Crystals of space group Im-3m and their mean nearest-neighbour distance and transverse speed of sound

The following table gives mean nearest-neighbour distance and transverse speed of sound for 9 crystals of space group Im-3m. Each value is a calculated one. The method is PBEsol, and the program is VASP.

| crystal | mean nearest-neighbour distance (Å) | transverse speed of sound (km/s) |
|---|---|---|
| Ca12Si3SnO4 | 2.5379 | 4.160 |
| Cs3RbI4 | 3.8792 | 1.314 |
| Zn3AlRh4 | 2.5748 | 3.077 |
| RuOs3Si4 | 2.5393 | 3.240 |
| Al3InNi4 | 2.5400 | 3.063 |
| CsRb3Cl4 | 3.4151 | 1.779 |
| Cs3RbCl4 | 3.4932 | 1.671 |
| Y4InCu3 | 3.0487 | 2.455 |
| Cs3RbBr4 | 3.6480 | 1.464 |

Of all crystals here, Ca12Si3SnO4 has the highest transverse speed of sound, with 4.160 km/s. At the other end is Cs3RbI4, with 1.314 km/s. The mean nearest-neighbour distance and the transverse speed of sound tend to move in opposite directions. A larger mean nearest-neighbour distance usually goes with a lower transverse speed of sound. An exception is Zn3AlRh4. Its mean nearest-neighbour distance of 2.5748 Å is larger than the 2.5400 Å of Al3InNi4. Its transverse speed of sound of 3.077 km/s is higher than the 3.063 km/s of Al3InNi4. Along Cs3RbCl4 1.671 km/s, Cs3RbBr4 1.464 km/s, Cs3RbI4 1.314 km/s, only one element is replaced, each time by the next one down its group. Each step lowers the transverse speed of sound.